Let us work through a set of 14 films that contain antimony. Their ionisation energy, electron affinity and band gap were calculated with CP2K at the LDA level and are listed below. All crystal structures were first relaxed with PBEsol, and the calculations were then done on those structures.

\begin{tabular}{lrrrrr}
\hline
crystal & crystal structure & film & ionisation energy (eV) & electron affinity (eV) & band gap (eV) \\
\hline
Ga5SbAs2P2(010) & Cm & 4.0 Å & 5.34 & 3.840 & 1.500 \\
InSb(11-20) & wurtzite & 4.6 Å & 5.15 & 3.848 & 1.302 \\
Al4InSb5(11-20) & R3m & 4.4 Å & 5.26 & 3.898 & 1.362 \\
InAlSb2(11-20) & P3m1 & 6.7 Å & 5.10 & 4.635 & 0.470 \\
In3Sb2P(010) & Imm2 & 6.7 Å & 4.93 & 4.687 & 0.239 \\
AlIn2Sb2As(11-20) & P3m1 & 4.4 Å & 5.18 & 3.847 & 1.329 \\
K3Sb(0001) & P6\_3/mmc & 21.4 Å & 2.55 & 2.116 & 0.438 \\
Ga2In2SbAs3(11-20) & R3m & 10.6 Å & 4.88 & 4.293 & 0.588 \\
GaSb(10-10) & wurtzite & 11.2 Å & 4.61 & 4.242 & 0.365 \\
In3SbP2(100) & I-4m2 & 4.3 Å & 4.92 & 3.962 & 0.957 \\
AlGa2InSb4(11-20) & P3m1 & 6.6 Å & 5.08 & 4.624 & 0.458 \\
NaSbTe2(11-20) & R-3m & 4.4 Å & 4.64 & 3.375 & 1.265 \\
GaInSb2(11-20) & R3m & 11.2 Å & 4.67 & 4.188 & 0.479 \\
Al2Ga2SbP2Cl3(100) & – & 10 Å, Sb at the surface & 5.22 & 3.991 & 1.225 \\
\hline
\end{tabular}

Comparing the columns, crystals with a larger band gap mostly have a higher ionisation energy as well. Compare NaSbTe2(11-20) and InAlSb2(11-20). NaSbTe2(11-20) has the larger band gap, 1.265 eV against 0.470 eV. But its ionisation energy, 4.64 eV, is lower than the 5.10 eV of InAlSb2(11-20). Here is one more exception to the tendency. Compare Ga2In2SbAs3(11-20) (band gap: 0.588 eV, ionisation energy: 4.88 eV) with AlGa2InSb4(11-20) (band gap: 0.458 eV, ionisation energy: 5.08 eV). Of the two, Ga2In2SbAs3(11-20) has the larger band gap, but its ionisation energy is lower. If we sort by ionisation energy, Ga5SbAs2P2(010) comes out on top with 5.34 eV and K3Sb(0001) ends up last with 2.55 eV.